For 11 films that contain thorium I calculated the density of states near the Fermi level, surface energy and mean nearest-neighbour distance with r2SCAN, using the unnamed plane-wave code. The results are in the table.

```
crystal,crystal structure,film,DOS within 0.2 eV of the Fermi level (states/eV per atom),surface energy (J/m²),mean nearest-neighbour distance (Å)
ThPb(11-20),R-3m,3.5 Å,0.6,0.93,3.26
ThBi2(100),P4/nmm,4.5 Å,0.3,0.68,3.12
ThSb2(100),P4/nmm,8.7 Å,0.6,1.05,3.11
ThAg2(11-20),P6/mmm,7.2 Å,1.1,1.37,2.94
ThLuAl6(11-20),P-6m2,6.3 Å,0.7,1.44,2.80
ThGe2(110),I4_1/amd,4.3 Å,0.7,0.98,2.73
ThRh2(10-10),P6_3/mmc,16.2 Å,0.5,1.63,2.71
ThNi(100),Pnma,6.9 Å,0.9,1.50,2.69
ThGaSi(100),I-4m2,6.2 Å,0.5,1.26,2.65
ThNi2P2(100),P4/nmm,8.1 Å,0.4,1.23,2.37
ThReB4(010),Cmmm,14.3 Å,0.3,2.36,2.03
```

ThPb(11-20) has the largest mean nearest-neighbour distance in the table, 3.26 Å, and ThReB4(010) has the smallest mean nearest-neighbour distance, 2.03 Å. Sorting by surface energy roughly reverses the order by mean nearest-neighbour distance, since higher surface energies tend to come with smaller mean nearest-neighbour distances. ThLuAl6(11-20) and ThNi2P2(100) go against this. ThLuAl6(11-20) has the higher surface energy of the two, 1.44 J/m² compared with 1.23 J/m², but its mean nearest-neighbour distance, 2.80 Å, is larger than the 2.37 Å of ThNi2P2(100).